### Calculated electron affinity, minimum direct gap and ionisation energy for films with (11-20) faces

Calculated with PBE in GPAW with local orbitals, the electron affinity, minimum direct gap and ionisation energy of 6 films with (11-20) faces are listed here. All calculations use structures relaxed with r2SCAN.

```
crystal,crystal structure,film,electron affinity (eV),minimum direct gap (eV),ionisation energy (eV)
MgGeN2(11-20),R3m,8.0 Å,4.26,0.70,5.0
ZnCd2TeSe2(11-20),P3m1,6.6 Å,3.90,1.58,5.5
CaCd2P2(11-20),P-3m1,4.3 Å,3.49,1.19,4.7
Si3Ge(11-20),R3m,"11.6 Å, H-capped",3.45,1.02,4.5
SrGaSiH(11-20),P3m1,4.2 Å,3.14,1.13,3.8
Ba2PCl(11-20),R-3m,9.2 Å,1.79,1.24,3.0
```

The largest electron affinity is that of MgGeN2(11-20), at 4.26 eV, and the smallest is that of Ba2PCl(11-20), at 1.79 eV. Crystals with a higher ionisation energy mostly have a larger electron affinity as well. An exception is ZnCd2TeSe2(11-20). Its ionisation energy, 5.5 eV, is higher than that of MgGeN2(11-20), 5.0 eV, but its electron affinity, 3.90 eV, is smaller than the 4.26 eV of MgGeN2(11-20).